Elastic constant C11, elastic constant C44 and bulk modulus of crystals that contain nitrogen: calculated values

The following table gives calculated values of the elastic constant C11, elastic constant C44 and bulk modulus for 9 crystals that contain nitrogen. All calculations were carried out with PET-MAD-S 1.6 in UPET.

```
crystal           C11 (GPa)  C44 (GPa)  bulk modulus (GPa)
YSc2InN4 (P4mm)         354      128.5               168.9
TiWN (P31m)             390      123.5               251.5
HfNb3N4 (P-6m2)         498      169.5               247.6
VMo2N3 (R32)            462      132.1               266.6
YAl2InN4 (I-4)          231      109.5               157.3
Zr2Nb3N5 (R-3m)         354      160.3               232.4
CsZrCuN2 (P-4m2)        165        7.4                74.8
Lu2InN3 (I4/mmm)        349      132.4               169.8
LaY4N5 (R-3m)           288      109.3               144.8
```

The elastic constant C44 ranged from 7.4 GPa for CsZrCuN2 to 169.5 GPa for HfNb3N4. Where the elastic constant C11 was higher, the elastic constant C44 was mostly higher too. An exception was found in TiWN and Lu2InN3. Although the elastic constant C11 was higher for TiWN (390 GPa) than for Lu2InN3 (349 GPa), the elastic constant C44 of TiWN was lower: 123.5 GPa against 132.4 GPa.